Listed below are the volume per atom and estimated Vickers hardness of 11 crystals that contain nitrogen. All values are calculated, with PET-OMat-S as the method and UPET 0.3.1 as the program.

| crystal | structure | volume per atom (Å³) | estimated Vickers hardness (GPa) |
|---|---|---|---|
| Al2GaBN4 | I-42m | 9.565 | 22 |
| AlGa5N6 | R3 | 11.560 | 17 |
| Ga3InN4 | P3m1 | 12.806 | 13 |
| Al3GaIn4N8 | Cm | 13.349 | 12 |
| Al2Ga4P3N3 | Pm | 15.660 | 9 |
| Ga5AsP3N | Imm2 | 19.281 | 8 |
| Ga3As2N | I-4m2 | 19.135 | 7 |
| Ga3AsPN | P3m1 | 18.619 | 6 |
| GaInAsN | P3m1 | 19.526 | 5 |
| GaInAsN | Pmm2 | 19.466 | 4 |
| AlIn6As2N5 | R3m | 18.380 | 4 |

Taking separately the 6 crystals that contain arsenic, one obtains a mean estimated Vickers hardness of 6 GPa. The other crystals give a mean of 15 GPa. In general, the higher the estimated Vickers hardness, the smaller the volume per atom, with some exceptions. One departure from the trend concerns Ga5AsP3N and AlIn6As2N5. With an estimated Vickers hardness of 8 GPa, Ga5AsP3N lies above AlIn6As2N5 at 4 GPa, but its volume per atom, 19.281 Å³, is larger than that of AlIn6As2N5, 18.380 Å³. It should be stated that calculations of this kind do not establish whether all of these crystals can be made, and some of them exist only on paper.